Calculated maximum gap near the Fermi level and maximum atomic spin moment of point defects in crystals that contain sodium

Listed below are the maximum gap near the Fermi level and maximum atomic spin moment of 9 point defects in crystals that contain sodium, each of them calculated at the SCAN level with VASP 6.6.1. Before these calculations were carried out, the crystal structures had been relaxed with a different method, PBEsol.

| crystal | crystal structure | defect | max. gap near the Fermi level (eV) | max. spin moment of an atom (μB) |
|---|---|---|---|---|
| NaLiNb2O6 | R3 | Li-on-Nb antisite (site 1 of 2), cell of 40 atoms | 1.69 | 0.721 |
| NaCrO2 | R-3m | S-doped, cell of 28 atoms | 2.52 | 2.863 |
| Na2PdC2 | P-3m1 | B-doped, −2% biaxial strain in the (0001) plane, cell of 30 atoms | 0.47 | 0.282 |
| NaSbO3 | R-3 | Sb vacancy, cell of 39 atoms | 1.53 | 0.647 |
| NaFeO2 | C2/m | Na vacancy, cell of 31 atoms | 0.69 | 4.086 |
| Na4BrCl3 | Pm-3m | Te-doped, cell of 32 atoms | 3.56 | 0.452 |
| NaAuO2 | Cmcm | Au vacancy, cell of 31 atoms | 1.39 | 0.376 |
| K3NaS2O8 | P-3m1 | H interstitial, cell of 29 atoms | 2.01 | 0.319 |
| Na6ICl5 | Cmmm | Na vacancy (site 1 of 4), cell of 23 atoms | 4.99 | 0.250 |

In this table, the maximum atomic spin moment and the maximum gap near the Fermi level do not appear to be related in any clear way. Within this set, the Na vacancy in Na6ICl5 has the largest maximum gap near the Fermi level, at 4.99 eV, whereas B-doped Na2PdC2 has the smallest maximum gap near the Fermi level, at 0.47 eV.